Calculated maximum atomic spin moment and gap between filled and empty levels of point defects in crystals that contain oxygen

We look at 11 point defects in crystals that contain oxygen in this table. The columns hold the maximum atomic spin moment and gap between filled and empty levels. Every value was calculated with VASP using AM05. Before these calculations, each structure was relaxed with r2SCAN.

| crystal | crystal structure | defect | max. spin moment of an atom (μB) | gap between filled and empty levels (eV) |
|---|---|---|---|---|
| ZrO2 | P4_2/nmc | Nb-doped, cell of 24 atoms | 0.8 | 0.00 |
| MgZnSiO4 | Imma | Zn vacancy, cell of 27 atoms | 0.2 | 0.00 |
| BaSnP2O8 | C2/m | 25% Si | 0.4 | 0.00 |
| MnAl2O4 | spinel | Fe-doped, cell of 56 atoms | 4.3 | 0.00 |
| SnO2 | rutile | 3.12% As | 0.4 | 0.00 |
| YClO | P4/nmm | N-doped, cell of 24 atoms | 0.5 | 0.04 |
| CsBe2BO3F2 | R32 | Cl-doped, cell of 36 atoms | 0.3 | 0.05 |
| MgZnO2 | Pmc2_1 | Ag-doped, cell of 32 atoms | 0.3 | 0.06 |
| Ge3SnO8 | P2 | Ge vacancy (site 1 of 3), cell of 23 atoms | 0.5 | 0.11 |
| MgSb2O6 | P4_2/mnm | N-doped, cell of 36 atoms | 0.6 | 0.76 |
| CaCO3 | R-3c | Cl-doped, cell of 40 atoms | 0.3 | 1.11 |

Now compare gap between filled and empty levels and maximum atomic spin moment. In this table there is no clear relation between them.